The following table covers 15 crystals that contain barium and gives their band gaps as calculated with GLLB-SC in GPAW 26.7.0. A prior PBEsol relaxation fixes the structures used here. The mean atomic mass column reflects the formula of each crystal, not a computed value.

```
crystal,structure,mean atomic mass (u),band gap (eV)
Ba3Te2Se,P3m1,124.36,3.4
BaTeSe,Cc,114.63,1.1
Ba2CaAs2,Cmc2_1,92.92,2.1
BaHgO2,R-3m,92.48,4.5
BaBiBrO2,I4mm,91.64,3.7
Ba2SO,R-3m,80.68,4.4
Ba2TaBiO6,Fm-3m,76.06,4.4
BaCa2As2,Cmc2_1,73.47,1.9
Ba2HfTiO6,P4/mmm,59.70,3.9
Ba4Nb2O9,P6_3/m,58.61,6.4
BaF2,fluorite,58.44,12.7
BaTi2PbO6,Fm-3m,53.63,3.5
BaZr2SnO6,P4/mmm,53.45,5.2
BaMgZrHfO6,Pmmm,52.73,5.8
BaZnF4,R-3m,46.45,7.5
```

The mean atomic mass and the band gap mostly move in opposite directions across the table. The trend fails for BaHgO2 against BaTi2PbO6: BaHgO2 leads in mean atomic mass (92.48 u against 53.63 u), but its band gap is larger (4.5 eV against 3.5 eV). Ba4Nb2O9 and BaF2 have nearly the same mean atomic mass, 58.61 u and 58.44 u, but clearly different band gaps, 6.4 eV and 12.7 eV. BaF2 has the largest band gap in the table, at 12.7 eV, and BaTeSe the smallest, at 1.1 eV.